The table lists elastic constant C11 and formation energy for 11 crystals that contain carbon, calculated at the PET-OMat-S level with UPET.

<table>
<tr><th>crystal</th><th>structure</th><th>C11 (GPa)</th><th>formation energy (eV/atom)</th></tr>
<tr><td>Ti2VCN2</td><td>I4mm</td><td>490.79</td><td>-1.257</td></tr>
<tr><td>Zr5C2N3</td><td>P-6m2</td><td>337.06</td><td>-0.922</td></tr>
<tr><td>Hf3W3CN5</td><td>P3m1</td><td>423.52</td><td>-0.796</td></tr>
<tr><td>Nb4CrCN4</td><td>R3m</td><td>384.04</td><td>-0.756</td></tr>
<tr><td>Nb4CrC2N3</td><td>P-6m2</td><td>547.60</td><td>-0.711</td></tr>
<tr><td>Hf2Ti4C5</td><td>R-3m</td><td>316.61</td><td>-0.704</td></tr>
<tr><td>Nb3P2C</td><td>R32</td><td>286.85</td><td>-0.549</td></tr>
<tr><td>Zr2AgC</td><td>P6_3/mmc</td><td>196.76</td><td>-0.501</td></tr>
<tr><td>Ta2VC3</td><td>P-6</td><td>317.94</td><td>-0.079</td></tr>
<tr><td>Si4SnPbC4</td><td>P3m1</td><td>257.32</td><td>0.290</td></tr>
<tr><td>SiSnC2</td><td>P6_3mc</td><td>318.93</td><td>0.409</td></tr>
</table>

The formation energy ranges from -1.257 eV/atom for Ti2VCN2 to 0.409 eV/atom for SiSnC2. Elastic constant C11 and formation energy tend to move in opposite directions across the table. The trend does not hold for Nb4CrC2N3 and Zr5C2N3: with a higher elastic constant C11 (547.60 GPa against 337.06 GPa), Nb4CrC2N3 has a higher formation energy (-0.711 eV/atom against -0.922 eV/atom). Hf2Ti4C5 and SiSnC2 have nearly the same elastic constant C11 (316.61 GPa and 318.93 GPa) but clearly different formation energies (-0.704 eV/atom and 0.409 eV/atom).